Crystals of space group R-3m compared by minimum direct gaps

Using GPAW and the HSE06@PBE method, we computed the minimum direct gaps for 11 crystals of space group R-3m, and the table gathers them in one place. Before these calculations, each structure was relaxed with another method, PBE. Only the mean atomic mass does not come from the calculations, since it is determined by the formula.

```
crystal      minimum direct gap (eV)  mean atomic mass (u)
Rb5AuSb2                        1.39                   108
CdSnF4                          4.57                    51
RbLuS2                          4.17                    81
NaSbF4                          5.00                    37
K2ICl                           4.64                    60
SrPbCl4                         5.24                    73
ZrRuN2                          1.83                    55
Cs4NbAlBr12                     1.74                    89
NaLiSb2F12                      7.18                    31
NaBiF4                          5.98                    51
CsRbH2                          3.48                    55
```

On the whole, the minimum direct gap and the mean atomic mass move in opposite directions: where the minimum direct gap is larger, the mean atomic mass is usually lower. The tendency does not hold everywhere. Compared with CdSnF4, SrPbCl4 has a larger minimum direct gap (5.24 eV against 4.57 eV) but a higher mean atomic mass (73 u against 51 u). Of the crystals in the table, 3 contain sodium. Their mean minimum direct gap is 6.05 eV, against 3.38 eV for the others.